## Crystals of space group R3: effective electron mass and minimum direct gap

Below are 7 crystals of space group R3. The effective electron mass and minimum direct gap in the table come from WC calculations run in SIESTA. The crystal structures were relaxed with PBE beforehand, and these calculations use those geometries.

\begin{tabular}{lrr}
\hline
crystal & electron mass (mₑ) & minimum direct gap (eV) \\
\hline
GaIn3O6 & 0.14 & 1.1 \\
AlIn3O6 & 0.18 & 1.5 \\
LuIn3O6 & 0.21 & 1.7 \\
AlGaIn2O6 & 0.20 & 2.0 \\
ScIn3O6 & 0.25 & 2.0 \\
Al2GaInO6 & 0.28 & 3.0 \\
MgTi2ZnO6 & 3.12 & 3.3 \\
\hline
\end{tabular}

There is a tendency for the effective electron mass to be larger where the minimum direct gap is larger. AlGaIn2O6 has a larger minimum direct gap than LuIn3O6 (2.0 eV vs. 1.7 eV), yet the effective electron mass of AlGaIn2O6 is smaller: 0.20 mₑ vs. 0.21 mₑ. The effective electron mass ranges from 0.14 mₑ for GaIn3O6 up to 3.12 mₑ for MgTi2ZnO6.